### Results for films with (110) faces: density of states near the Fermi level and work function

The table below contains 10 films with (110) faces, together with their density of states near the Fermi level and work function as calculated in CP2K with PBE. The geometries used here come from a relaxation carried out beforehand with PBEsol.

| crystal | crystal structure | film | DOS within 0.2 eV of the Fermi level (states/eV per atom) | work function (eV) |
|---|---|---|---|---|
| Li3Au(110) | Fm-3m | 13.2 Å | 0.345 | 3.139 |
| YCu(110) | CsCl type | 9.7 Å | 0.827 | 3.230 |
| ScN(110) | rock salt | 4.7 Å | 0.263 | 3.261 |
| HfCo2Si(110) | P4/mmm | 7.9 Å | 0.636 | 3.911 |
| MnPtSb(110) | half-Heusler | 4.3 Å | 0.699 | 4.306 |
| ReMoTe2S2(110) | Imm2 | 15.0 Å | 0.308 | 4.682 |
| Al2NiAgRu(110) | I4mm | 8.4 Å | 0.455 | 4.787 |
| ZnGaNi2(110) | P4/mmm | 8.1 Å | 0.537 | 4.796 |
| AlGaIrRu(110) | P4mm | 8.5 Å | 0.730 | 4.922 |
| Al2CoIr(110) | – | 8 Å, Al at the surface | 0.605 | 4.980 |

The density of states near the Fermi level is highest for YCu(110), at 0.827 states/eV per atom, and lowest for ScN(110), at 0.263 states/eV per atom. The density of states near the Fermi level and the work function show no clear relation in this table.